**Results for crystals that contain germanium: Fermi velocity, elastic constant C33, density of states near the Fermi level and shear modulus**

In the table below are the Fermi velocity, elastic constant C33, density of states near the Fermi level and shear modulus of 8 crystals that contain germanium. These values were not taken from elsewhere but calculated by us with LDA in SIESTA.

```json
[
  {"crystal": "TaNbGe2", "structure": "P4/mmm", "mean Fermi velocity (×10⁵ m/s)": 5.088, "C33 (GPa)": 401.9, "DOS within 0.2 eV of the Fermi level (states/eV per atom)": 0.7, "shear modulus (GPa)": 65.2},
  {"crystal": "SiGe", "structure": "R-3m", "mean Fermi velocity (×10⁵ m/s)": 11.205, "C33 (GPa)": 172.0, "DOS within 0.2 eV of the Fermi level (states/eV per atom)": 0.4, "shear modulus (GPa)": 54.7},
  {"crystal": "CaSiGe", "structure": "R3m", "mean Fermi velocity (×10⁵ m/s)": 4.318, "C33 (GPa)": 139.0, "DOS within 0.2 eV of the Fermi level (states/eV per atom)": 0.2, "shear modulus (GPa)": 48.1},
  {"crystal": "VGe2Sb", "structure": "R3m", "mean Fermi velocity (×10⁵ m/s)": 2.485, "C33 (GPa)": 134.7, "DOS within 0.2 eV of the Fermi level (states/eV per atom)": 0.8, "shear modulus (GPa)": 29.6},
  {"crystal": "ZnGeSe", "structure": "P3m1", "mean Fermi velocity (×10⁵ m/s)": 8.269, "C33 (GPa)": 118.3, "DOS within 0.2 eV of the Fermi level (states/eV per atom)": 0.3, "shear modulus (GPa)": 36.0},
  {"crystal": "CdGeSe", "structure": "P3m1", "mean Fermi velocity (×10⁵ m/s)": 7.160, "C33 (GPa)": 91.9, "DOS within 0.2 eV of the Fermi level (states/eV per atom)": 0.3, "shear modulus (GPa)": 26.1},
  {"crystal": "GeTeSe", "structure": "P3m1", "mean Fermi velocity (×10⁵ m/s)": 6.543, "C33 (GPa)": 58.9, "DOS within 0.2 eV of the Fermi level (states/eV per atom)": 0.6, "shear modulus (GPa)": 9.5},
  {"crystal": "NaGe2", "structure": "CdI2 type", "mean Fermi velocity (×10⁵ m/s)": 5.076, "C33 (GPa)": 36.5, "DOS within 0.2 eV of the Fermi level (states/eV per atom)": 0.4, "shear modulus (GPa)": 18.2}
]
```

The highest shear modulus in the table belongs to TaNbGe2 (65.2 GPa), and the lowest to GeTeSe (9.5 GPa). On the whole, crystals with a higher elastic constant C33 also tend to have a higher shear modulus, although the trend is not without exceptions. The comparison between VGe2Sb and ZnGeSe runs the other way. Although the elastic constant C33 of VGe2Sb is higher, at 134.7 GPa against 118.3 GPa, its shear modulus is lower, at 29.6 GPa against 36.0 GPa. If we group together the 3 crystals that contain selenium, their mean shear modulus comes to 23.9 GPa, while the other crystals average 43.2 GPa.